## Volume per atom and Fermi velocity of crystals that contain bismuth

I ran PBE+D3(BJ) calculations in the unnamed plane-wave code for 6 crystals that contain bismuth. The table gives the resulting volume per atom and Fermi velocity for each of them.

```
crystal    structure  volume per atom (Å³)  mean Fermi velocity (×10⁵ m/s)
BiI      zinc blende                51.378                            3.58
Zn2BiBr          R3m                30.447                            3.94
BiI         P6_3/mmc                45.692                            4.74
AuBiS2          P3m1                26.325                            4.93
In2BiSb         P4mm                28.491                            6.12
PdBi2         I4/mmm                24.052                            9.04
```

As a rule, where the volume per atom is larger, the Fermi velocity is lower. Not every pair fits. The Fermi velocity of BiI (P6_3/mmc) is higher than that of Zn2BiBr (4.74 ×10⁵ m/s against 3.94 ×10⁵ m/s), although the volume per atom of BiI (P6_3/mmc) is larger (45.692 Å³ against 30.447 Å³).